Scope: 11 films with (11-20) faces that contain selenium. Quantities: band gap, mean nearest-neighbour distance and ionisation energy. All were calculated with PBE in the unnamed plane-wave code.

<table>
<tr><th>crystal</th><th>crystal structure</th><th>film</th><th>band gap (eV)</th><th>mean nearest-neighbour distance (Å)</th><th>ionisation energy (eV)</th></tr>
<tr><td>Cd2Hg2Te3Se(11-20)</td><td>R3m</td><td>4.6 Å</td><td>1.482</td><td>2.7261</td><td>5.306</td></tr>
<tr><td>CdSnTeSe(11-20)</td><td>R3m</td><td>4.3 Å</td><td>1.749</td><td>2.6903</td><td>5.123</td></tr>
<tr><td>MgCdSe2(11-20)</td><td>R3m</td><td>8.6 Å</td><td>1.949</td><td>2.5705</td><td>6.012</td></tr>
<tr><td>MgZnSe2(11-20)</td><td>P3m1</td><td>6.2 Å</td><td>2.455</td><td>2.4608</td><td>5.963</td></tr>
<tr><td>Mg3HgSeS3(11-20)</td><td>P3m1</td><td>6.2 Å</td><td>2.106</td><td>2.4383</td><td>5.888</td></tr>
<tr><td>ZnHg2SeS2(11-20)</td><td>P3m1</td><td>4.2 Å</td><td>1.550</td><td>2.4163</td><td>5.741</td></tr>
<tr><td>MnZn4Se5(11-20)</td><td>R3m</td><td>4.1 Å</td><td>1.183</td><td>2.4057</td><td>5.310</td></tr>
<tr><td>MgZnSeS(11-20)</td><td>P3m1</td><td>10.1 Å</td><td>2.442</td><td>2.3969</td><td>6.037</td></tr>
<tr><td>MgZn3Se2S2(11-20)</td><td>P3m1</td><td>6.0 Å</td><td>2.406</td><td>2.3671</td><td>5.959</td></tr>
<tr><td>Mg2Zn8Se5S5(11-20)</td><td>–</td><td>8 Å, Se at the surface</td><td>2.435</td><td>2.3539</td><td>5.990</td></tr>
<tr><td>Zn3CdSe2S2(11-20)</td><td>P3m1</td><td>4.0 Å</td><td>2.497</td><td>2.3451</td><td>6.006</td></tr>
</table>

MgZnSeS(11-20) has the highest ionisation energy in the table, at 6.037 eV. CdSnTeSe(11-20) has the lowest, at 5.123 eV. Crystals with a higher ionisation energy mostly have a larger band gap as well. Compare MgCdSe2(11-20) and MgZnSe2(11-20). Ionisation energy: 6.012 eV and 5.963 eV. Band gap: 1.949 eV and 2.455 eV. So MgCdSe2(11-20) has the higher ionisation energy but the smaller band gap. MgCdSe2(11-20) (6.012 eV) and Zn3CdSe2S2(11-20) (6.006 eV) are close in ionisation energy. Their band gap values, 1.949 eV and 2.497 eV, are well apart. For crystals that contain magnesium (6 of them), the average ionisation energy is 5.975 eV. For the others it is 5.497 eV.